The table lists the density of states near the Fermi level and mean nearest-neighbour distance of 6 single layers, calculated with GFN1-xTB in tblite 0.8.0.

| crystal | DOS within 0.2 eV of the Fermi level (states/eV per atom) | mean nearest-neighbour distance (Å) |
|---|---|---|
| TaMo3Se8 | 0.61 | 2.5536 |
| NbMoSe3S | 0.75 | 2.4962 |
| ZrWSe2S2 | 0.96 | 2.4702 |
| NbWMo2Se3S5 | 0.59 | 2.4551 |
| Ti2Se3S | 0.41 | 2.3978 |
| LiC12 | 0.12 | 1.5000 |

The largest mean nearest-neighbour distance belongs to TaMo3Se8 (2.5536 Å), the smallest mean nearest-neighbour distance to LiC12 (1.5000 Å). Crystals with a larger mean nearest-neighbour distance mostly have a higher density of states near the Fermi level. TaMo3Se8 is an exception: its mean nearest-neighbour distance is larger than that of ZrWSe2S2 (2.5536 Å against 2.4702 Å), yet its density of states near the Fermi level is lower (0.61 states/eV per atom against 0.96 states/eV per atom). Similar mean nearest-neighbour distance does not imply similar density of states near the Fermi level: ZrWSe2S2 and NbWMo2Se3S5 have 2.4702 Å and 2.4551 Å but 0.96 states/eV per atom and 0.59 states/eV per atom.